Formation energies of crystals that contain iridium from calculation

The following table gives formation energies for 8 crystals that contain iridium. The values were obtained with PBEsol, as implemented in GPAW 26.7.0. The mean atomic mass is derived from the composition and does not depend on the calculations.

| crystal | structure | mean atomic mass (u) | formation energy (eV/atom) |
|---|---|---|---|
| In2Cd4AgIr | R3m | 122.42 | 0.11 |
| IrCS4 | P2_1/c | 55.41 | 0.06 |
| ZnIrP2 | R3m | 79.89 | -0.10 |
| YCo2Ir3 | Cmmm | 130.57 | -0.20 |
| TiIr2W | P4/mmm | 154.04 | -0.52 |
| NiPdIr2Si3Ge | Pm | 88.30 | -0.58 |
| VIrSi | half-Heusler | 90.42 | -0.61 |
| YNiIr | Imma | 113.27 | -0.66 |

Of the crystals listed, In2Cd4AgIr has the highest formation energy (0.11 eV/atom) and YNiIr the lowest (-0.66 eV/atom). For these crystals, the mean atomic mass and the formation energy appear unrelated.